Gold-doped crystals that contain magnesium: change in volume per atom and substitution energy

Using VASP 6.6.1 with r2SCAN, the change in volume per atom and substitution energy were calculated for 12 gold-doped crystals that contain magnesium, and the results are collected below.

```
crystal	crystal structure	defect	change in volume (%)	substitution energy (eV)
Mg3ZnO4	C2/m	Au-doped, cell of 32 atoms	3.07	5.2
MgO	rock salt	Au-doped, cell of 32 atoms	3.83	8.4
CaMgF4	I4_1md	Au-doped, cell of 24 atoms	-0.31	9.9
CaMg3	Fm-3m	Au-doped, cell of 32 atoms	-2.42	-0.8
MgZn6Te2Se5	R3m	Au-doped, cell of 42 atoms	0.14	1.6
MgZnGeO4	Imma	Au-doped, cell of 28 atoms	3.43	5.3
Mg2Cd3Ag3	P-6m2	Au-doped, cell of 24 atoms	-1.10	-0.7
CaMg3H8	Immm	Au-doped, cell of 24 atoms	2.24	3.0
Mg	fcc	Au-doped, cell of 27 atoms	-2.73	-1.1
Mg3CuO4	Pm-3m	Au-doped, cell of 32 atoms	3.68	8.8
MgSiN2	R-3m	Au-doped, cell of 28 atoms	4.12	7.5
MgScGaO4	R3m	Au-doped, cell of 28 atoms	2.76	7.9
```

The change in volume per atom ranges from −2.73 % for Au-doped Mg to 4.12 % for Au-doped MgSiN2. As a rule, though not without exception, the crystals with a larger change in volume per atom also show a higher substitution energy. The tendency does not hold for Au-doped MgZnGeO4 and Au-doped CaMgF4. Although Au-doped MgZnGeO4 has a larger change in volume per atom (3.43 %, against −0.31 % for Au-doped CaMgF4), its substitution energy of 5.3 eV is lower than the 9.9 eV of Au-doped CaMgF4. Of the crystals listed, 5 contain oxygen. Their mean change in volume per atom is 3.35 %, while that of the others is −0.01 %.

The defects considered are neutral. Their energies are given for exchange of atoms with the pure elements.